Calculated values of the density and mean nearest-neighbour distance for 9 crystals that contain sulfur are collected in the table. The calculations used Stillinger-Weber in LAMMPS 22 Jul 2025. One column is not a calculated result: the mean atomic mass, which is fixed by the formula.

| crystal | mean atomic mass (u) | density (g/cm³) | mean nearest-neighbour distance (Å) |
|---|---|---|---|
| CdZnS2 (Ima2) | 60.5 | 4.53 | 2.390 |
| Hg6Te3SeS2 (Cm) | 144.1 | 8.07 | 2.622 |
| CdHg3S4 (P3m1) | 105.3 | 6.98 | 2.533 |
| ZnHgTeS (Pmm2) | 106.4 | 6.68 | 2.493 |
| Cd3HgTe3S (Pmm2) | 119.1 | 6.30 | 2.669 |
| Zn3TeS2 (R3) | 64.6 | 4.68 | 2.414 |
| Zn2Cd3Te2Se2S (Cm) | 91.3 | 5.57 | 2.540 |
| CdS (R3m) | 72.2 | 4.83 | 2.526 |
| Zn3Cd5Se7S (R3m) | 83.9 | 5.50 | 2.516 |

At the top of the range of density is Hg6Te3SeS2 with 8.07 g/cm³. At the bottom is CdZnS2 with 4.53 g/cm³. On the whole, the density is higher where the mean atomic mass is higher. Cd3HgTe3S goes against this tendency. Its mean atomic mass is higher than that of CdHg3S4 (119.1 u against 105.3 u), yet its density, 6.30 g/cm³, is lower than the 6.98 g/cm³ of CdHg3S4. Why is Cd3HgTe3S the less dense crystal when its atoms are heavier than those of CdHg3S4? The volume per atom decides it. It is 31.38 Å³ for Cd3HgTe3S and 25.05 Å³ for CdHg3S4, and since density is mean atomic mass over volume per atom, the larger volume wins. A mean density of 7.01 g/cm³ is found for the 4 crystals that contain mercury, and one of 5.02 g/cm³ for the others.